The data cover 12 crystals of space group R3m. Their band gaps were computed in Elk 10.4.9 at the AM05 level. The structures used here come from an earlier relaxation with PBEsol. The mean atomic mass is not a result of the calculations. It follows from the formula.

\begin{tabular}{lrr}
\hline
crystal & band gap (eV) & mean atomic mass (u) \\
\hline
ZnS & 2.252 & 48.72 \\
NaAgBrCl & 2.236 & 61.55 \\
NaAgIBr & 1.945 & 84.42 \\
MgZnSe2 & 1.669 & 61.91 \\
BeCd3SeS3 & 1.571 & 65.17 \\
MgZnTe2 & 1.376 & 86.22 \\
AlInP2 & 1.352 & 50.94 \\
NaAgBrF & 1.264 & 57.44 \\
ZnCd3SeS3 & 1.117 & 72.22 \\
InAlSb2 & 0.427 & 96.33 \\
Cd2TeSe & 0.236 & 107.85 \\
Hg2TeSe & 0.000 & 151.94 \\
\hline
\end{tabular}

A higher mean atomic mass tends to go with a smaller band gap. The rule does not hold for every pair. NaAgIBr and NaAgBrF go against this tendency. NaAgIBr has the higher mean atomic mass of the two (84.42 u against 57.44 u). Yet its band gap is larger (1.945 eV against 1.264 eV). The 3 crystals that contain tellurium have a mean band gap of 0.537 eV. The other crystals have a mean of 1.537 eV. The band gap ranges from 0.000 eV for Hg2TeSe to 2.252 eV for ZnS.

Measured band gaps are usually larger than those calculated with AM05.